Listed below are 8 crystals with the half-Heusler structure with their density, lattice parameter a and formation energy. All values were computed with SevenNet-0 using SevenNet.

```
crystal  density (g/cm³)   a (Å)  formation energy (eV/atom)
CoPtSi            11.064  5.5327                     -0.4943
NiPtSi            10.956  5.5492                     -0.6076
HfRuSb            10.259  6.3811                      0.0196
HfRhSb            10.228  6.3974                     -0.2193
HfAgSn             8.858  6.7219                      0.2037
AlInPd             6.871  6.2141                     -0.4957
CoSiGe             6.386  5.4965                     -0.3119
NaCuO              4.491  5.3326                     -0.4986
```

No crystal in the table exceeds the lattice parameter a of HfAgSn, which is 6.7219 Å. None falls below that of NaCuO, which is 5.3326 Å. Crystals with a higher formation energy tend to have a larger lattice parameter a as well.

Compare CoSiGe and NiPtSi. The formation energy is higher for CoSiGe (-0.3119 eV/atom) than for NiPtSi (-0.6076 eV/atom), while the lattice parameter a is smaller for CoSiGe (5.4965 Å) than for NiPtSi (5.5492 Å). Crystals that contain hafnium, 3 in number, show a mean lattice parameter a of 6.5001 Å, while the others show 5.6250 Å.